## Lattice parameter a and formation energy for a set of crystals of space group Fd-3m that contain tellurium

Using VASP with PBEsol, we obtained the lattice parameter a and formation energy of 9 crystals of space group Fd-3m that contain tellurium, listed below. We list the mean atomic mass for reference. It follows from the formula.

| crystal | a (Å) | formation energy (eV/atom) | mean atomic mass (u) |
|---|---|---|---|
| HfTe2 | 11.2320 | -0.781 | 145 |
| CdPbTe2 | 12.4401 | -0.313 | 144 |
| SnTe2 | 11.3402 | -0.092 | 125 |
| MgHgTe2 | 11.9778 | -0.365 | 120 |
| ZrTe2 | 11.2650 | -0.849 | 115 |
| TiTe2 | 10.7961 | -0.663 | 101 |
| LiSbTe2 | 12.0507 | -0.446 | 96 |
| CsTe2O6 | 10.4563 | -1.310 | 54 |
| KTe2O6 | 10.4004 | -1.270 | 43 |

CdPbTe2 shows the largest lattice parameter a in the table, at 12.4401 Å, while KTe2O6 shows the smallest, at 10.4004 Å. The formation energy and the lattice parameter a broadly rise together: where the formation energy is higher, the lattice parameter a is mostly larger.

The trend does not hold for SnTe2 and LiSbTe2. Although SnTe2 has the higher formation energy (-0.092 eV/atom versus -0.446 eV/atom), its lattice parameter a of 11.3402 Å is smaller than the 12.0507 Å of LiSbTe2. Likewise, TiTe2 combines a higher formation energy than ZrTe2 (-0.663 eV/atom compared with -0.849 eV/atom) with a lattice parameter a that is smaller (10.7961 Å compared with 11.2650 Å).